Calculations with B1WC in VASP supply the band gaps of 7 crystals of two elements, and the table collects the results. It should be kept in mind that the geometries come from a prior relaxation with r2SCAN+D3(BJ). Mean atomic mass is included for comparison, but it comes from the formula and not from the calculations.

| crystal | structure | band gap (eV) | mean atomic mass (u) |
|---|---|---|---|
| SiS2 | CdI2 type | 2.285 | 30.7 |
| RuO4 | C2/c | 3.558 | 33.0 |
| MgTe | R-3m | 2.875 | 76.0 |
| AlSe | R3m | 1.929 | 53.0 |
| ZnTe | R-3m | 1.691 | 96.5 |
| AuCl3 | P2_1/c | 2.336 | 75.8 |
| SiSe2 | CdI2 type | 1.192 | 62.0 |

The two ends of the table in band gap are RuO4, with 3.558 eV, and SiSe2, with 1.192 eV, the former having the largest band gap and the latter the smallest band gap. The mean atomic mass does not appear to follow the band gap in any clear way for these crystals.